Crystals of four elements: band gaps

We look at 11 crystals of four elements. Their band gaps were calculated with rVV10. The code was VASP. Before these calculations, the structures had been relaxed with PBE. The mean atomic mass is not a calculated result. It follows from the formula.

| crystal | mean atomic mass (u) | band gap (eV) |
|---|---|---|
| Ga2In6Te7S (Amm2) | 109.60 | 0.0 |
| NiPd2IrGe2 (P2_1/m) | 101.50 | 0.0 |
| Hf3Ti2Ta3Si8 (Pmm2) | 87.42 | 0.0 |
| HfTi4Ta3Si8 (Pmm2) | 71.09 | 0.0 |
| SrCeNiO4 (I4mm) | 50.06 | 0.0 |
| ZnCdGe2O4 (Cm) | 48.38 | 1.0 |
| Sr3HfTi2O9 (P4/mmm) | 45.41 | 1.7 |
| Na2TaNbO6 (R-3) | 41.58 | 2.3 |
| Sr2ZrTiO6 (Pmm2) | 41.03 | 2.5 |
| SiGeSn2O8 (P2/m) | 38.84 | 1.1 |
| ZrCdB2O6 (R-3) | 32.12 | 3.7 |

7 crystals here contain oxygen. Their mean band gap is 1.8 eV. For the others, it is 0.0 eV. Sort the crystals by band gap. The mean atomic mass then mostly falls along the list. So a larger band gap tends to go with a lower mean atomic mass. Na2TaNbO6 and SiGeSn2O8 are one exception. The band gap of Na2TaNbO6 is larger (2.3 eV against 1.1 eV). But its mean atomic mass is higher (41.58 u against 38.84 u). Calculations of this kind leave one question open: can all these crystals be made? Some exist only on paper.